Calculated electron affinity and ionisation energy of films that contain indium

For each of 13 films that contain indium, the table gives the electron affinity and ionisation energy as calculated with PBE in the unnamed code.

\begin{tabular}{lrrrr}
\hline
crystal & crystal structure & film & electron affinity (eV) & ionisation energy (eV) \\
\hline
Sc4InN5(110) & I4/mmm & 9.1 Å & 2.9 & 3.84 \\
GaIn4As5(100) & Imm2 & 8.6 Å & 4.1 & 4.91 \\
GaIn3N4(010) & Cm & 5.2 Å & 4.8 & 5.22 \\
Al2InN3(11-20) & P3m1 & 4.9 Å & 4.2 & 4.98 \\
GaInSe3(11-20) & R3c & 6.8 Å & 5.0 & 5.75 \\
In5AsN4(100) & Imm2 & 7.3 Å & 4.5 & 4.99 \\
Y3In2N5(11-20) & R-3m & 3.4 Å & 3.0 & 3.63 \\
YScInN3(11-20) & P3m1 & 10.1 Å & 2.7 & 3.67 \\
ScAl2InO6(001) & P2\_1/c & 5.1 Å & 4.3 & 6.48 \\
InHO2(100) & Pmn2\_1 & 10.0 Å & 5.0 & 6.49 \\
In2PN(11-20) & P3m1 & 5.8 Å & 4.6 & 5.17 \\
GaInN2(11-20) & R3m & 10.2 Å & 4.6 & 5.28 \\
In4P3N(11-20) & R3m & 6.1 Å & 4.5 & 5.05 \\
\hline
\end{tabular}

The ionisation energy ranges from 3.63 eV for Y3In2N5(11-20) to 6.49 eV for InHO2(100). The table shows a broad positive relation between electron affinity and ionisation energy: a larger electron affinity usually accompanies a higher ionisation energy. Counter to this, In2PN(11-20) combines a larger electron affinity than ScAl2InO6(001) (4.6 eV against 4.3 eV) with a lower ionisation energy (5.17 eV against 6.48 eV). For the 9 members that contain nitrogen, the mean ionisation energy is 4.65 eV. For all other members it is 5.91 eV.